Calculated volume per atom, product of resistivity and mean free path, density of states near the Fermi level and Drude plasma energy of crystals of four elements

The following table gives the volume per atom, product of resistivity and mean free path, density of states near the Fermi level and Drude plasma energy of 10 crystals of four elements. Every value in it was calculated with r2SCAN in the unnamed plane-wave code.

| crystal | structure | volume per atom (Å³) | resistivity × mean free path (×10⁻¹⁶ Ω m²) | DOS within 0.2 eV of the Fermi level (states/eV per atom) | Drude plasma energy (eV) |
|---|---|---|---|---|---|
| TiWSiC | Pmm2 | 13.2 | 11.97 | 0.699 | 3.77 |
| Ta2RuCN2 | Pm | 11.5 | 16.43 | 0.487 | 2.96 |
| HfTaMoC3 | Imm2 | 11.2 | 9.80 | 0.374 | 5.54 |
| In2Au2SnSb | P-4m2 | 24.9 | 13.42 | 0.377 | 6.10 |
| ZrNb2CN2 | Imm2 | 11.4 | 9.14 | 0.315 | 6.60 |
| HfTaNbN3 | I4mm | 11.1 | 8.30 | 0.319 | 7.59 |
| SrMg2AlIn | I4mm | 26.9 | 15.03 | 0.515 | 4.85 |
| ZrTiSi2Ge2 | F222 | 16.2 | 13.18 | 0.339 | 5.27 |
| LaRh2B2C | I4/mmm | 13.0 | 14.65 | 0.331 | 4.43 |
| TiNbSiGe | Cmm2 | 15.8 | 13.12 | 0.433 | 4.77 |

On the whole, crystals with a higher Drude plasma energy have a lower density of states near the Fermi level, though the rule is not strict. I would point to In2Au2SnSb and LaRh2B2C as a case that goes against this. Although In2Au2SnSb has the higher Drude plasma energy (6.10 eV, compared with 4.43 eV), its density of states near the Fermi level (0.377 states/eV per atom) is higher than that of LaRh2B2C (0.331 states/eV per atom). The density of states near the Fermi level ranges from 0.315 states/eV per atom for ZrNb2CN2 up to 0.699 states/eV per atom for TiWSiC.